The table lists the Young's modulus, formation energy and volume per atom of 11 crystals that contain tellurium, all calculated with PBE+D3(BJ) in CP2K 2026.2.

```
crystal,Young's modulus (GPa),formation energy (eV/atom),volume per atom (Å³)
Bi2TeO2 (I4/mmm),101.10,-0.9515,20.4
Cd2TeSe (R3m),36.84,-0.5135,32.0
CdSnTeSe (Pmm2),50.54,-0.3941,28.2
Cd4TeSe3 (P-43m),35.34,-0.4893,30.5
Zn4TeS3 (Cm),66.41,-0.7437,21.6
Na4MgTe2BrCl (I4mm),42.03,-1.2339,26.1
BiSbTe2Se (P2/m),60.35,-0.2398,31.2
Zn3TeSe2 (P-3m1),89.99,-0.3573,20.2
BiSb3Te4Se2 (Cm),58.72,-0.1808,30.9
Zn4Te3Se (P-43m),61.75,-0.4418,27.1
Tl2Te5 (I4/m),34.45,-0.0946,34.7
```

No crystal in the table exceeds Bi2TeO2 in Young's modulus (101.10 GPa), and none falls below Tl2Te5 (34.45 GPa). On the whole, the Young's modulus is lower where the volume per atom is larger. BiSbTe2Se and Na4MgTe2BrCl do not fit the pattern. With 31.2 Å³, BiSbTe2Se has a larger volume per atom than Na4MgTe2BrCl with 26.1 Å³, yet the Young's modulus of BiSbTe2Se (60.35 GPa) is higher than that of Na4MgTe2BrCl (42.03 GPa). Averaged over the 3 crystals that contain cadmium, the Young's modulus is 40.91 GPa, against 64.35 GPa for the others. These results do not indicate which of the crystals can be prepared. Some of them have so far existed only on paper.